This section turns to 8 crystals of three elements, whose band gaps were computed with r2SCAN as implemented in Quantum ESPRESSO and are listed in the table that follows. The calculations start from crystal structures that had already been relaxed with PBEsol. The column of mean atomic masses stands apart from the rest, as these values follow from the formula rather than from the calculations.

```
crystal         structure  band gap (eV)  mean atomic mass (u)
SrCuH3   cubic perovskite          0.000                  30.8
ScAlN2             P4/mmm          1.147                  25.0
CdSiO3                 Cm          1.229                  37.7
NaLiS2               P3m1          1.517                  23.5
K3AgBr4             Pm-3m          1.996                  68.1
LaScO3             I4/mcm          3.690                  46.4
AlB5N6               P31m          5.723                  13.8
Y2Si2O7            P2_1/m          5.886                  31.5
```

No clear relation between the mean atomic mass and the band gap emerges from these results. The largest band gap in the table is found for Y2Si2O7, namely 5.886 eV, and the smallest for SrCuH3, namely 0.000 eV.